The table lists the effective electron mass and minimum direct gap of 14 crystals that contain lanthanum, calculated with PBE in CP2K 2026.2. All structures were first relaxed with r2SCAN and then used for these calculations. Unlike the other columns, the mean atomic mass comes from the formula, not from the calculations.

```
crystal      structure  electron mass (mₑ)  mean atomic mass (u)  minimum direct gap (eV)
La4Y2O9           C2/m                1.03                  58.5                    3.924
LaTaPb2O6         C2/m                0.36                  83.0                    1.966
NaLaZr2O6       P4/mmm                0.54                  44.0                    3.306
NaLaZr2O6        I-42m                1.08                  44.0                    3.728
LaYH6O6            P-6                0.52                  23.6                    3.917
La2ScAlO6       P4/mmm                0.46                  44.6                    2.801
La2Y2Al2O9        P3m1                0.68                  43.6                    2.082
LaLuAl2O6        I-42m                0.64                  46.4                    3.779
La2ScInO6           R3                0.65                  53.4                    4.321
LaY5Al2O12          Cm                0.51                  41.5                    4.649
KLaZr2O6        P4/mmm                0.52                  45.6                    3.216
NaLaTi2O6       P4/mmm                0.60                  35.4                    2.157
LaLuO3          P2_1/m                1.20                  72.4                    4.026
LaLu5Al2O12         Cm                0.39                  63.0                    4.174
```

The minimum direct gap ranges from 1.966 eV for LaTaPb2O6 to 4.649 eV for LaY5Al2O12. Across the table, the minimum direct gap varies without evident dependence on the effective electron mass.